## Crystals that contain gallium: band gap and mean nearest-neighbour distance

In this section we compare 12 crystals that contain gallium. With r2SCAN+D3(BJ) in VASP 6.6.1, we calculate their band gap and mean nearest-neighbour distance, which the table lists.

| crystal | structure | band gap (eV) | mean nearest-neighbour distance (Å) |
|---|---|---|---|
| Al2GaBi3 | P3m1 | 0.00 | 2.745 |
| Ga2Au | antifluorite | 0.00 | 2.626 |
| Ga4Hg4Se7S | P3m1 | 0.00 | 2.571 |
| Ga3In2As3N2 | Imm2 | 0.00 | 2.281 |
| GaCuI4 | P2/m | 0.00 | 2.795 |
| GaTe | R3m | 0.63 | 2.545 |
| GaInSe2 | Cm | 1.00 | 2.492 |
| AlGaIn2N4 | P-42m | 1.21 | 1.974 |
| GaBN2 | P-6m2 | 1.67 | 1.688 |
| Al2Ga4Se3S3 | Cm | 1.74 | 2.350 |
| Ga4SeS3 | Cm | 1.85 | 2.346 |
| GaAlN2 | Cmmm | 3.45 | 1.885 |

- If we split the table, the 4 crystals that contain aluminium reach a mean band gap of 1.60 eV, and the rest reach 0.64 eV.
- As a rule, the table shows a smaller mean nearest-neighbour distance for crystals whose band gap is larger.
- Compared with Ga3In2As3N2, GaTe goes against the trend. It has a larger band gap, 0.63 eV instead of 0.00 eV, and still its mean nearest-neighbour distance of 2.545 Å is larger than the 2.281 Å of Ga3In2As3N2.

Whether all of these crystals can be made is a question these calculations do not answer, and some of them exist only on paper.